### On the formation energies of crystals of space group P-6m2 that contain tin

In this table you will find 14 crystals of space group P-6m2 that contain tin. I computed their formation energies with PBEsol, running VASP. The mean atomic mass in the table is not a result of the calculations. It follows directly from the formula.

```
crystal       mean atomic mass (u)  formation energy (eV/atom)
Sc2PtSnO6                    49.97                       -2.09
Al2CdSnO6                    38.11                       -1.67
In2CdSnO6                    55.68                       -1.37
In2CuSnO6                    50.79                       -1.32
Ga2CdSnO6                    46.66                       -1.27
Cs2SnPCl                     90.19                       -0.76
LaCeCu2Sn2                  107.26                       -0.53
SrAlSn                       77.77                       -0.44
Al2Ni7Sn2                    63.84                       -0.31
Ti12In2TlSn                  70.45                       -0.19
V3Mn3Sn2                     69.38                       -0.02
AlGaIn2Sn8P4                 87.50                        0.02
AlInSn4As2                   95.81                        0.03
AlInSn4C2                    80.08                        0.64
```

Of the crystals in the table, AlInSn4C2 has the highest formation energy (0.64 eV/atom) and Sc2PtSnO6 the lowest (-2.09 eV/atom). On the whole, crystals with a higher formation energy also have a higher mean atomic mass, though the rule is not strict. I would point to V3Mn3Sn2 and Cs2SnPCl as a case that goes against this. Although V3Mn3Sn2 has the higher formation energy (-0.02 eV/atom, compared with -0.76 eV/atom), its mean atomic mass (69.38 u) is lower than that of Cs2SnPCl (90.19 u). AlInSn4C2 and LaCeCu2Sn2 break the tendency too. I get a higher formation energy for AlInSn4C2 (0.64 eV/atom, compared with -0.53 eV/atom for LaCeCu2Sn2), but the mean atomic mass of AlInSn4C2 is lower, at 80.08 u compared with 107.26 u. The mean formation energy is -1.54 eV/atom for the 5 crystals that contain oxygen and -0.17 eV/atom for all others. Going down the group in the series Al2CdSnO6 -1.67 eV/atom, Ga2CdSnO6 -1.27 eV/atom, In2CdSnO6 -1.37 eV/atom, the formation energy does not move steadily in one direction.